For 11 crystals of three elements, the table lists the elastic constant C13, bulk modulus and shear modulus as computed with PBEsol. I ran all calculations in VASP.

\begin{tabular}{lrrr}
\hline
crystal & C13 (GPa) & bulk modulus (GPa) & shear modulus (GPa) \\
\hline
TiTaGe2 (P4/mmm) & 43.2 & 144 & 54 \\
Fe2AsI (P-6m2) & 40.3 & 52 & 17 \\
Al2InBi3 (P3m1) & 24.4 & 40 & 19 \\
GaIn2N3 (P3m1) & 86.0 & 146 & 61 \\
Mg2HgAs2 (P3m1) & 35.6 & 59 & 20 \\
GaAlAs2 (P3m1) & 33.0 & 71 & 40 \\
NaSbS2 (R-3m) & 28.0 & 47 & 28 \\
ZrPtGe2 (P4/nmm) & 94.9 & 144 & 79 \\
BaAuAs (P6\_3/mmc) & 33.5 & 60 & 33 \\
Rb2GeF6 (P-3m1) & 14.3 & 27 & 13 \\
RbYO2 (R-3m) & 36.3 & 87 & 52 \\
\hline
\end{tabular}

I observe a tendency for the shear modulus to increase along with the bulk modulus, with some exceptions. An exception: Fe2AsI has a higher bulk modulus than Al2InBi3 (52 GPa against 40 GPa), yet its shear modulus of 17 GPa is lower than the 19 GPa of Al2InBi3. I find the highest bulk modulus for GaIn2N3 and the lowest for Rb2GeF6, at 146 GPa and 27 GPa respectively.